For 15 crystals that contain nickel I calculated the net spin moments per atom with r2SCAN+rVV10, running the calculations in VASP. The results are in the table that follows. All structures come from an earlier relaxation with PBE. The mean atomic mass is given by the formula and does not depend on the calculations.

| crystal | mean atomic mass (u) | net moment per atom (μB) |
|---|---|---|
| CdNiAu3Se4 (P-43m) | 119.77 | 0.132 |
| Co2NiPt (Pmmm) | 92.91 | 1.257 |
| MnFeNiPt (Pmmm) | 91.14 | 2.027 |
| Co3Ni3Ru2 (P-4m2) | 69.38 | 1.399 |
| FeCo3Ni3Ru (P-4m2) | 63.72 | 1.522 |
| GaNi6Ge (P4/mmm) | 61.81 | 0.168 |
| AlNi6Ru (P4/mmm) | 60.03 | 0.678 |
| MnZnNi2 (Pmmm) | 59.43 | 1.179 |
| Fe2Co3Ni3 (P-4m2) | 58.07 | 1.625 |
| MnNi3 (Cu3Au type) | 57.75 | 1.387 |
| Fe3Ni2 (C2/m) | 56.98 | 1.953 |
| Sr2NiIrO6 (I4/m) | 52.21 | 0.497 |
| ZnNi2O4 (spinel) | 35.25 | 0.286 |
| CoNiF4 (Cmmm) | 32.27 | 0.833 |
| MgNi2O4 (spinel) | 29.38 | 0.286 |

The net spin moment per atom ranges from 0.132 μB for CdNiAu3Se4 to 2.027 μB for MnFeNiPt. Knowing the mean atomic mass of a crystal in this table tells me little about its net spin moment per atom. The 4 crystals that contain iron have a mean net spin moment per atom of 1.782 μB, the others one of 0.737 μB. In mean atomic mass, Co2NiPt and MnFeNiPt are nearly twins (92.91 u and 91.14 u). In net spin moment per atom they are not, with 1.257 μB for Co2NiPt and 2.027 μB for MnFeNiPt.